Results for point defects in crystals that contain nitrogen: outward shift of the neighbours, density of states near the Fermi level, defect formation energy and maximum shift of a host atom

The table below lists the outward shift of the neighbours, density of states near the Fermi level, defect formation energy and maximum shift of a host atom of 13 point defects in crystals that contain nitrogen. All values were calculated with PBEsol in VASP 6.6.1.

| crystal | crystal structure | defect | mean outward shift of neighbours (Å) | DOS within 0.4 eV of the Fermi level (states/eV per atom) | defect formation energy (eV) | max. shift of a host atom (Å) |
|---|---|---|---|---|---|---|
| Ti4MoN5 | C2/m | Ti vacancy (site 1 of 2), cell of 29 atoms | 0.06 | 0.4 | 3.342 | 0.19 |
| ZrMoN2 | P-6m2 | Mo vacancy, −0.5% biaxial strain in the (0001) plane, cell of 35 atoms | 0.13 | 0.5 | 0.669 | 0.15 |
| ZrHf3C2N2 | Pm | Zr vacancy, cell of 31 atoms | 0.08 | 0.2 | 5.712 | 0.11 |
| TiNbCN | I-4m2 | N vacancy (next to 2 Nb and 4 Ti), cell of 31 atoms | 0.07 | 0.4 | 2.443 | 0.10 |
| ZrHfTiN3 | P3m1 | Ti vacancy, cell of 23 atoms | 0.09 | 0.3 | 3.594 | 0.09 |
| WMo3N4 | P-3m1 | Mo vacancy (site 2 of 2), cell of 31 atoms | 0.00 | 0.4 | 0.241 | 0.09 |
| Zr3HfN4 | Pm-3m | Zr vacancy, cell of 31 atoms | 0.05 | 0.3 | 3.418 | 0.06 |
| TaN | P-62m | Ta vacancy (3-fold site), cell of 35 atoms | 0.03 | 0.2 | 4.598 | 0.03 |
| ZrHfN2 | P-3m1 | Zr-on-Hf antisite, cell of 32 atoms | 0.02 | 0.3 | 0.056 | 0.02 |
| HfNb3N4 | Imm2 | Nb-on-Hf antisite, cell of 32 atoms | -0.02 | 0.3 | 1.053 | 0.02 |
| TaMo3N4 | P-6m2 | Mo-on-Ta antisite, cell of 32 atoms | -0.01 | 0.4 | 1.053 | 0.02 |
| TaNbCN | P3m1 | N-on-C antisite, cell of 36 atoms | 0.00 | 0.5 | -2.276 | 0.01 |
| Nb2CN | Imm2 | N-on-C antisite, cell of 32 atoms | 0.00 | 0.5 | -2.328 | 0.01 |

Crystals with a larger outward shift of the neighbours tend to have a larger maximum shift of a host atom as well. The tendency does not hold for the Ti vacancy in ZrHfTiN3 and the Ti vacancy in Ti4MoN5. Although the outward shift of the neighbours is larger for the Ti vacancy in ZrHfTiN3, at 0.09 Å compared with 0.06 Å, its maximum shift of a host atom of 0.09 Å is smaller than the 0.19 Å of the Ti vacancy in Ti4MoN5. A mean maximum shift of a host atom of 0.13 Å holds for the 3 crystals that contain titanium. The rest have a mean of 0.05 Å.

All defects considered here carry no charge. Their energies are given for exchange of atoms with the pure elements.